**Calculated density and volume per atom for crystals that contain niobium**

The density and volume per atom of 10 crystals that contain niobium were calculated with MACE-MPA-0, using MACE, and are collected in the table. Mean atomic masses were determined from the formulas and are not computed results.

```
crystal,structure,density (g/cm³),volume per atom (Å³),mean atomic mass (u)
Nb2S5,C2,3.0,27.01,49.44
LiNbO3,Amm2,3.7,13.10,29.57
NbAgS3,R3,4.7,20.91,59.39
Sr4ScNbO8,C2/m,4.8,15.16,44.02
NbO2,Pbca,6.1,11.31,41.63
Nb3WO8,Pmmm,6.6,12.34,49.21
NbVN2,Cm,7.2,9.96,42.97
Ba4Hf3NbO12,Im-3m,7.7,14.76,68.48
Nb3CN2,Immm,7.9,11.20,53.12
Nb4CN3,Cmmm,8.0,11.10,53.21
```

Nb2S5 has the largest volume per atom in the table (27.01 Å³), and NbVN2 the smallest volume per atom (9.96 Å³). For the majority of entries, a higher density is accompanied by a smaller volume per atom.

The tendency does not hold for Ba4Hf3NbO12 relative to NbO2: with 7.7 g/cm³ against 6.1 g/cm³, Ba4Hf3NbO12 has the higher density, but its volume per atom of 14.76 Å³ is larger than that of NbO2, 11.31 Å³. The greater density of Ba4Hf3NbO12 relative to NbO2, despite its larger volume per atom, follows entirely from its mean atomic mass, 68.48 u compared with 41.63 u. Averaged over the 3 crystals that contain nitrogen, the volume per atom is 10.75 Å³. For the remaining crystals, the mean is 16.37 Å³.